Change in volume per atom and distance to the site's neighbours of point defects in crystals that contain germanium

Calculations with r2SCAN in VASP gave the change in volume per atom and distance to the site's neighbours of 7 point defects in crystals that contain germanium. The table below shows the results.

| crystal | crystal structure | defect | change in volume (%) | mean distance to neighbours (Å) |
|---|---|---|---|---|
| Si13Ge | R3m | 7.69% P | −1.2 | 2.311 |
| NaGe5 | P-42_1m | 5% In | 2.2 | 2.956 |
| CdGeO3 | R-3 | 25% Sb | 10.0 | 2.745 |
| In2GeTe | I-42d | Sb-doped, cell of 32 atoms | 2.2 | 2.834 |
| Si4Ge3Sn2C3 | P3m1 | 16.7% N | 0.7 | 1.816 |
| Ca2Ge | Pnma | 12.5% As | −0.3 | 3.231 |
| SiGe3 | P-6m2 | 25% Sb | 5.5 | 2.697 |

Ca2Ge with 12.5% As has the largest distance to the site's neighbours in the table (3.231 Å). The smallest belongs to Si4Ge3Sn2C3 with 16.7% N (1.816 Å). Knowing the change in volume per atom of a crystal in this table says little about its distance to the site's neighbours. The table holds 3 crystals that contain silicon. The mean distance to the site's neighbours is 2.275 Å for these and 2.942 Å for the rest.